## Point defects in crystals that contain gallium: substitution energy and maximum gap near the Fermi level

The table lists the substitution energy and maximum gap near the Fermi level of 17 point defects in crystals that contain gallium, calculated with PBE in VASP.

| crystal | crystal structure | defect | substitution energy (eV) | max. gap near the Fermi level (eV) |
|---|---|---|---|---|
| Al2GaInN4 | P-42m | Mg-doped, cell of 32 atoms | −0.274 | 2.0 |
| GaF3 | R-3c | Si-doped, cell of 32 atoms | −0.272 | 4.2 |
| GaAgSe2 | I-42d | S-doped, cell of 32 atoms | −0.069 | 0.2 |
| Sc2GaN3 | C2/m | Ti-doped, cell of 24 atoms | 0.696 | 0.7 |
| Ga2O3 | R-3c | In-doped, cell of 40 atoms | 1.050 | 2.2 |
| Al2GaAs3 | P3m1 | Si-doped, cell of 48 atoms | 1.289 | 0.6 |
| GaTe | – | Sb-doped, sheet, cell of 36 atoms | 1.330 | 1.1 |
| LiGaS2 | I-42d | Br-doped, cell of 32 atoms | 1.466 | 2.3 |
| Al2GaP3 | Cm | Zn-doped, cell of 24 atoms | 1.474 | 1.5 |
| Al2Ga3InN6 | P3m1 | S-doped, cell of 36 atoms | 1.558 | 0.7 |
| AlGa3P4 | Amm2 | Sn-doped, cell of 32 atoms | 1.754 | 1.3 |
| GaAlAs2 | P-4m2 | Si-doped, +2% biaxial strain in the (001) plane, cell of 32 atoms | 1.758 | 0.5 |
| AlGaCu2O4 | P-3m1 | Hg-doped, cell of 32 atoms | 1.900 | 0.5 |
| Mg3AlGaO6 | R3m | N-doped, cell of 44 atoms | 4.296 | 1.7 |
| YAl4GaN6 | Cm | Pb-doped, cell of 24 atoms | 5.053 | 1.1 |
| AlGa2N3 | P6_3mc | Hg-doped, cell of 36 atoms | 5.123 | 1.6 |
| Al4GaInN6 | P3m1 | Hg-doped, cell of 36 atoms | 6.618 | 1.4 |

We find no clear pattern between the substitution energy and the maximum gap near the Fermi level in these crystals. The defect energies refer to neutral defects, with atoms exchanged with the pure elements.